## Values of Debye temperature, mean nearest-neighbour distance and Poisson's ratio for crystals that contain indium

The Debye temperature, mean nearest-neighbour distance and Poisson's ratio shown here for 14 crystals that contain indium come from PBEsol calculations run in the unnamed plane-wave code. The mean atomic mass is taken from the formula rather than from the calculations.

```
crystal             elastic Debye temperature (K)  mean nearest-neighbour distance (Å)  Poisson's ratio  mean atomic mass (u)
AlIn (R-3m)                                   132                               3.0534           0.4439                    71
Zr3AlIn2 (P4/mmm)                             335                               3.0136           0.2803                    88
ZrInAgTe3 (P2_1/m)                            181                               2.8869           0.2564                   116
AlIn3Se4 (Pm-3m)                              164                               2.8650           0.4099                    86
In2Ag2TeSe3 (Fmm2)                            170                               2.6220           0.3748                   101
In3As2P (Pmm2)                                251                               2.5871           0.2966                    88
LiIn2BiSeS (Imm2)                             171                               2.5761           0.3236                    93
Ga2InP3 (P6_3mc)                              370                               2.3860           0.2638                    58
Y3In2N5 (Immm)                                536                               2.3804           0.2447                    57
YSc2In2N5 (P-1)                               590                               2.2615           0.2539                    48
InFe3C (Pm-3m)                                527                               2.0623           0.2927                    59
NbInO4 (I-4m2)                                370                               2.0027           0.3969                    45
LuTa2InO8 (P2)                                389                               1.9635           0.3268                    65
AlGa2InO6 (Cm)                                508                               1.8895           0.3171                    38
```

Crystals with a larger mean nearest-neighbour distance tend to have a lower Debye temperature. Compare Zr3AlIn2 with In2Ag2TeSe3. Although the mean nearest-neighbour distance of Zr3AlIn2 is larger (3.0136 Å against 2.6220 Å), its Debye temperature is higher, at 335 K against 170 K. Y3In2N5 breaks the pattern too when set against NbInO4. Its mean nearest-neighbour distance is larger (2.3804 Å compared with 2.0027 Å), but the Debye temperature of Y3In2N5 (536 K) is higher than that of NbInO4 (370 K).

These calculations don't settle whether all of the crystals can be made, and some have so far appeared only on paper.